### A table of crystals that contain magnesium with their Young's modulus and formation energy

Using UPET 0.3.1 with PET-MAD-S 1.6, the Young's modulus and formation energy were calculated for each of 10 crystals that contain magnesium, and the table records the results.

```
crystal,structure,Young's modulus (GPa),formation energy (eV/atom)
MgCu2GeTe4,I-4,50.2,-0.34
MgSiAs2,Pna2_1,79.4,-0.41
Mg2Cd2Te3Se,R3m,35.4,-0.88
MgHg2TeSe2,Immm,53.3,-0.46
Mg6SeS5,P31m,52.0,-1.64
MgHfZn4,Pmma,123.2,-0.23
Mg2SiGeN4,Pc,252.3,-1.08
Mg3Cd3TeSe2S3,P31m,46.8,-1.10
BaLaMg4,F-43m,46.0,-0.11
MgCd2Ag3,P-3m1,51.2,-0.12
```

Reading down the column, we found the highest Young's modulus for Mg2SiGeN4 (252.3 GPa) and the lowest Young's modulus for Mg2Cd2Te3Se (35.4 GPa). Sorting the crystals by Young's modulus left their formation energy values in no recognisable order. Nearly equal Young's moduli did not mean similar formation energies: Mg3Cd3TeSe2S3 and BaLaMg4, at 46.8 GPa and 46.0 GPa, had formation energies of -1.10 eV/atom and -0.11 eV/atom.

Calculations of this kind did not show whether all of these crystals can be made, and some of them exist only on paper.